On the electronic permittivity and static permittivity of crystals of space group Immm

Calculations with PBEsol in VASP provide the electronic permittivity and static permittivity of 15 crystals of space group Immm, which are set out in the table below.

```
crystal    electronic relative permittivity  static relative permittivity
Hf2SN2                                  8.0                         25.54
AlGa2N3                                 6.9                         36.63
Al2GaN3                                 5.9                         25.28
Li2PdO2                                 5.5                         11.73
HfTiGe2O8                               5.3                         33.08
TiSi2SnO8                               4.8                         21.34
Hf2GeSnO8                               4.6                         18.80
TiSi3O8                                 4.6                         26.79
HfSiSn2O8                               4.4                         25.08
SiGe3O8                                 4.1                         13.27
Rb6TeSe2                                3.5                          6.15
LiC                                     3.4                          6.16
Li3BrCl2                                3.2                         14.16
Na3BrCl2                                2.7                          6.38
Mg3ZnF8                                 2.1                          5.86
```

Looking across the table, the electronic permittivity is mostly higher where the static permittivity is higher, even if this does not hold for every pair of crystals. HfSiSn2O8 runs against this tendency: its static permittivity of 25.08 is higher than that of Li2PdO2 (11.73), yet its electronic permittivity, 4.4, is lower than the 5.5 found for Li2PdO2. Although the static permittivity of Hf2SN2 (25.54) is almost identical to that of HfSiSn2O8 (25.08), the two differ markedly in electronic permittivity, with 8.0 against 4.4. Of all the crystals listed, AlGa2N3 shows the highest static permittivity (36.63), while the lowest static permittivity belongs to Mg3ZnF8 (5.86). The mean static permittivity is 29.15 among the 3 crystals that contain nitrogen and 15.73 among those that do not.